We calculated volume per atom and density for 17 crystals of four elements. The method was PBE, and the program was VASP. No calculation was needed for the mean atomic mass. The formula gives it.

| crystal | volume per atom (Å³) | mean atomic mass (u) | density (g/cm³) |
|---|---|---|---|
| Si3Bi2TeSe2 (Cm) | 25.27 | 98.5 | 6.47 |
| GaInSeS4 (Imma) | 22.35 | 56.0 | 4.16 |
| Mg7ZnCd2Te10 (P1) | 34.29 | 86.8 | 4.20 |
| CaMg3Si4O12 (C2) | 11.25 | 20.9 | 3.08 |
| YPtC2N2 (Immm) | 16.51 | 56.0 | 5.63 |
| CrRuB2N (P4/mmm) | 10.83 | 37.7 | 5.79 |
| Li2LuSe2Cl (P4/mmm) | 28.06 | 63.7 | 3.77 |
| Zr2PdSi4Ge (P4/mmm) | 16.60 | 59.2 | 5.92 |
| In5Bi7Te5Se7 (P1) | 31.52 | 134.5 | 7.09 |
| YMg2CdSe (I4/mcm) | 34.95 | 65.8 | 3.12 |
| GaBiTe2Se (P4/mmm) | 33.94 | 122.6 | 6.00 |
| Ta10NbAl4W (P1) | 17.48 | 137.1 | 13.03 |
| CaBeBC (P3m1) | 12.21 | 18.0 | 2.44 |
| GaIn3Sb2N2 (P4mm) | 27.00 | 85.7 | 5.27 |
| Sc2GaSbAs2 (P-4m2) | 25.24 | 71.9 | 4.73 |
| Al4BSbP2 (Cmm2) | 20.96 | 37.8 | 3.00 |
| MgZn3Se3S (P2_1) | 23.53 | 61.2 | 4.32 |

On the whole, the volume per atom follows the mean atomic mass upward. Ta10NbAl4W and Li2LuSe2Cl go against the tendency. The mean atomic mass is higher for Ta10NbAl4W, at 137.1 u against 63.7 u. Its volume per atom is still smaller, at 17.48 Å³ against 28.06 Å³. Si3Bi2TeSe2 and YMg2CdSe are another exception. Si3Bi2TeSe2 has the higher mean atomic mass, at 98.5 u against 65.8 u. Yet its volume per atom is smaller, at 25.27 Å³ against 34.95 Å³.

Volumes from PBE tend to be slightly larger than measured ones. So the densities come out slightly too low.